The table lists 20 crystals of space group Pm-3m that contain nickel with their bulk modulus and volume per atom. All values come from PET-OMat-S calculations run in UPET 0.3.1.

\begin{tabular}{lrr}
\hline
crystal & bulk modulus (GPa) & volume per atom (Å³) \\
\hline
Ti3NiSi8 & 103.4 & 16.4 \\
Al8CoNi3 & 107.5 & 15.2 \\
Al8Co3Ni & 112.6 & 15.1 \\
NiPd3Si8 & 128.1 & 15.6 \\
Ni3PdSi8 & 138.2 & 14.1 \\
Ni2CuSn & 142.1 & 13.4 \\
CoNi3Si8 & 146.2 & 13.1 \\
NiRu3Si8 & 160.0 & 14.8 \\
Co3NiSi8 & 160.7 & 12.8 \\
Al8Fe4Co3Ni & 172.1 & 11.7 \\
CdNi3N & 183.1 & 11.4 \\
CdNi3C & 184.4 & 11.5 \\
FeNi3O4 & 185.7 & 9.7 \\
Ni3AgN & 186.2 & 11.1 \\
Ni3HgC & 189.5 & 11.6 \\
Ni3AgC & 190.9 & 11.2 \\
ZnNi3C & 200.6 & 10.6 \\
Ni4N & 201.4 & 10.3 \\
Co3NiH4 & 206.3 & 6.4 \\
CoNi3H4 & 211.1 & 6.4 \\
\hline
\end{tabular}

Now compare the volume per atom with the bulk modulus. Crystals whose volume per atom is larger mostly have a lower bulk modulus. This is a tendency, not a strict rule. Compare Ni3AgC with FeNi3O4. The volume per atom is 11.2 Å³ for Ni3AgC and 9.7 Å³ for FeNi3O4. The bulk modulus is 190.9 GPa for Ni3AgC and 185.7 GPa for FeNi3O4. So here the trend breaks, since the bulk modulus of Ni3AgC is higher.